The table below lists the density of states near the Fermi level and work function of 8 films with (100) faces that contain nickel, as I calculated them with PBE in CP2K.

```json
[
  {"crystal": "NiAs2(100)", "crystal structure": "Pnnm", "film": "11.7 Å", "DOS within 0.2 eV of the Fermi level (states/eV per atom)": 0.362, "work function (eV)": 4.72},
  {"crystal": "TiNbNi2Si4(100)", "crystal structure": "–", "film": "8 Å, Nb at the surface", "DOS within 0.2 eV of the Fermi level (states/eV per atom)": 0.525, "work function (eV)": 4.49},
  {"crystal": "HfNiSi2(100)", "crystal structure": "Pmn2_1", "film": "5.8 Å", "DOS within 0.2 eV of the Fermi level (states/eV per atom)": 0.602, "work function (eV)": 4.30},
  {"crystal": "CoNiMoSi6(100)", "crystal structure": "I4mm", "film": "3.6 Å", "DOS within 0.2 eV of the Fermi level (states/eV per atom)": 0.604, "work function (eV)": 4.54},
  {"crystal": "Co2Ni3Pd5Ge10(100)", "crystal structure": "–", "film": "9 Å, Co at the surface", "DOS within 0.2 eV of the Fermi level (states/eV per atom)": 0.618, "work function (eV)": 4.33},
  {"crystal": "LiNiP(100)", "crystal structure": "P4/nmm", "film": "9.3 Å", "DOS within 0.2 eV of the Fermi level (states/eV per atom)": 0.640, "work function (eV)": 4.38},
  {"crystal": "MnGaNi2(100)", "crystal structure": "I4/mmm", "film": "5.7 Å", "DOS within 0.2 eV of the Fermi level (states/eV per atom)": 0.652, "work function (eV)": 4.10},
  {"crystal": "TiNi(100)", "crystal structure": "–", "film": "8 Å, Ti at the surface", "DOS within 0.2 eV of the Fermi level (states/eV per atom)": 0.989, "work function (eV)": 3.19}
]
```

Of the crystals listed, NiAs2(100) has the largest work function (4.72 eV) and TiNi(100) the smallest work function (3.19 eV). In most pairs of crystals, the one with the higher density of states near the Fermi level has the smaller work function. I note LiNiP(100) and HfNiSi2(100) as one departure from the rule. The density of states near the Fermi level of LiNiP(100) (0.640 states/eV per atom) is higher than that of HfNiSi2(100) (0.602 states/eV per atom), and still its work function, 4.38 eV, is larger than 4.30 eV.